## Calculated maximum atomic spin moment, surface energy, ionisation energy and electron affinity of films with (010) faces

The table holds calculated maximum atomic spin moment, surface energy, ionisation energy and electron affinity for 6 films with (010) faces. The method was PBE, and the program was GPAW.

| crystal | crystal structure | film | max. spin moment of an atom (μB) | surface energy (J/m²) | ionisation energy (eV) | electron affinity (eV) |
|---|---|---|---|---|---|---|
| Na2MnCl4(010) | Pbam | 18.1 Å | 4.359 | 0.21 | 5.405 | 3.34 |
| MgMnS2(010) | Cm | 5.5 Å | 4.231 | 0.61 | 4.441 | 4.15 |
| HfVO4(010) | Pc | 4.9 Å | 0.901 | 0.65 | 5.253 | 4.97 |
| VGeO4(010) | Cmmm | 6.4 Å | 1.021 | 0.26 | 5.347 | 5.23 |
| TiTaO4(010) | Cmmm | 3.4 Å | 0.711 | 0.78 | 5.539 | 5.25 |
| CoNiF4(010) | Cmmm | 10.0 Å | 2.723 | 0.47 | 5.945 | 5.93 |

Of all the crystals, Na2MnCl4(010) has the largest maximum atomic spin moment. It is 4.359 μB. At the other end stands TiTaO4(010), with 0.711 μB. The maximum atomic spin moment and the surface energy mostly move in opposite ways. A crystal with a larger maximum atomic spin moment usually has a lower surface energy. Not every pair follows the trend. Take MgMnS2(010) and VGeO4(010), with a maximum atomic spin moment of 4.231 μB and 1.021 μB. The surface energy values are 0.61 J/m² and 0.26 J/m². So the surface energy of MgMnS2(010) is higher, against the trend.